# Crystals that contain lead: computed elastic constant C12, elastic constant C33 and mean nearest-neighbour distance

The table below lists the elastic constant C12, elastic constant C33 and mean nearest-neighbour distance of 15 crystals that contain lead, all calculated with SevenNet-l3i5 in SevenNet.

```
crystal     structure  C12 (GPa)  C33 (GPa)  mean nearest-neighbour distance (Å)
CdPbTe2           R3m      22.18         44                                2.944
Li4In2SnPb       R-3m      23.71         46                                2.953
SnPbTeS           R3m      40.65         54                                3.022
Y6SnPb         P4/mmm      41.60         60                                3.404
Li4Mg2SnPb       R-3m      26.74         63                                2.894
Si2Sn3Pb3        P3m1      33.34         63                                2.771
GeSnPb2          P3m1      34.35         73                                2.808
Zn3Sn2PbP6      P-4m2      27.68         82                                2.451
BaSn2PbSe6     P4/mmm     125.54         97                                2.842
Ni3PtSiPb        P3m1     181.85        100                                2.421
ZnPbSe2          R-3m      59.19        106                                2.818
Sr2ZrPbO6      P4/mmm     104.77        252                                2.281
PbGeO3            R3c     103.04        257                                2.077
TiPbN2          P-6m2     226.94        299                                2.217
TaPbNO2        P4/mmm     104.57        399                                2.202
```

At one end of the range lies TiPbN2, with an elastic constant C12 of 226.94 GPa. At the other lies CdPbTe2, with 22.18 GPa. On the whole, a higher elastic constant C12 goes with a higher elastic constant C33 in this table. An exception to the tendency is found in Y6SnPb and Zn3Sn2PbP6, where the elastic constant C12 is higher for Y6SnPb (41.60 GPa versus 27.68 GPa) while the elastic constant C33 of Y6SnPb is lower (60 GPa versus 82 GPa). Sr2ZrPbO6 and TaPbNO2 have nearly the same elastic constant C12, 104.77 GPa and 104.57 GPa, but clearly different elastic constant C33, 252 GPa and 399 GPa. Averaged over the 8 crystals that contain tin, the elastic constant C12 is 44.20 GPa. For the remaining crystals the mean is 114.65 GPa.